This table gives calculated values of work function and mean nearest-neighbour distance for 8 single layers that contain tellurium. The calculations were done with revPBE in GPAW.

```
crystal	work function (eV)	mean nearest-neighbour distance (Å)
NbTe2	4.94	2.8246
Ga2Te2Se	5.10	2.7644
ZrSnTe4	5.23	2.9389
ReTe2	3.81	2.7109
In2Te3	5.34	2.9720
TiTe2	4.77	2.7954
ReWTe4	4.25	2.7136
PtWTe4	4.09	2.7466
```

- The work function ranges from 3.81 eV for ReTe2 up to 5.34 eV for In2Te3.
- As a rule, crystals with a larger mean nearest-neighbour distance also have a larger work function, though there are exceptions.
- Compare NbTe2 with Ga2Te2Se. Although NbTe2 has the larger mean nearest-neighbour distance of the two (2.8246 Å and 2.7644 Å), its work function of 4.94 eV is smaller than the 5.10 eV of Ga2Te2Se.